Using GPAW and PBEsol, the lattice parameter b, density, density of states near the Fermi level and lattice parameter a were calculated for 7 crystals of space group C222 that contain tungsten, as listed in the table below.

| crystal | b (Å) | density (g/cm³) | DOS within 0.2 eV of the Fermi level (states/eV per atom) | a (Å) |
|---|---|---|---|---|
| Ti2Al4W3 | 8.357 | 8.98 | 0.77 | 4.882 |
| Al4Ni2W3 | 8.053 | 10.19 | 0.74 | 4.717 |
| Al4Cu2W3 | 8.070 | 10.06 | 0.75 | 4.747 |
| Ti2WSi6 | 8.093 | 6.07 | 0.28 | 4.676 |
| Ti2WGe6 | 8.427 | 8.67 | 0.31 | 4.857 |
| Ta2WSi6 | 8.223 | 9.40 | 0.30 | 4.703 |
| Al4Pt2W3 | 8.353 | 12.83 | 0.71 | 4.779 |

Looking at the lattice parameter a, Ti2WSi6 is at the low end of the table with 4.676 Å and Ti2Al4W3 at the high end with 4.882 Å. Crystals with a higher density of states near the Fermi level mostly have a larger lattice parameter a as well.

Al4Ni2W3 and Ti2WGe6 go against this: Al4Ni2W3 has a density of states near the Fermi level of 0.74 states/eV per atom and Ti2WGe6 one of 0.31 states/eV per atom, but the lattice parameter a is 4.717 Å for Al4Ni2W3 and 4.857 Å for Ti2WGe6, so that of Al4Ni2W3 is smaller. Averaged over the 3 crystals that contain titanium, the lattice parameter a is 4.805 Å. For the rest it is 4.736 Å.